### Calculated band gap, volume per atom, formation energy and density of crystals that contain barium

For 8 crystals that contain barium we calculated the band gap, volume per atom, formation energy and density with r2SCAN, using VASP, and collected the results in the table below.

| crystal | structure | band gap (eV) | volume per atom (Å³) | formation energy (eV/atom) | density (g/cm³) |
|---|---|---|---|---|---|
| BaZrHfPbO6 | I-4 | 3.83 | 14.3 | -3.2455 | 8.236 |
| Ba2HfTiO6 | Pmm2 | 2.74 | 13.7 | -3.5979 | 7.213 |
| BaZr2PbO6 | P4mm | 3.66 | 14.7 | -3.1831 | 7.034 |
| BaPd3O4 | Cmmm | 0.00 | 16.2 | -1.0500 | 6.687 |
| Ba4Bi3 | I-43d | 0.00 | 43.4 | -1.1598 | 6.434 |
| BaHfAs2O8 | P-3m1 | 4.58 | 16.2 | -2.4473 | 5.075 |
| BaBr2 | fluorite | 5.21 | 38.4 | -2.6705 | 4.287 |
| Ba3SrS6 | Imm2 | 1.69 | 28.0 | -1.9168 | 4.101 |

As a rule, the volume per atom is smaller where the density is higher. This is a tendency, not a strict law. Ba4Bi3 and Ba3SrS6 are an example where the tendency fails: the density of Ba4Bi3 is higher (6.434 g/cm³ against 4.101 g/cm³), and still its volume per atom, 43.4 Å³, is larger than the 28.0 Å³ found for Ba3SrS6. Ba4Bi3 has the larger volume per atom, yet it is denser than Ba3SrS6. The reason is that its atoms are heavier on average: 168.04 u against 69.20 u. Ba4Bi3 has the largest volume per atom in the table, at 43.4 Å³. The smallest volume per atom belongs to Ba2HfTiO6, at 13.7 Å³. The mean volume per atom is 15.0 Å³ among the 5 crystals that contain oxygen and 36.6 Å³ among the others. Some of the crystals listed exist only on paper. Calculations like these do not show which of them can be made.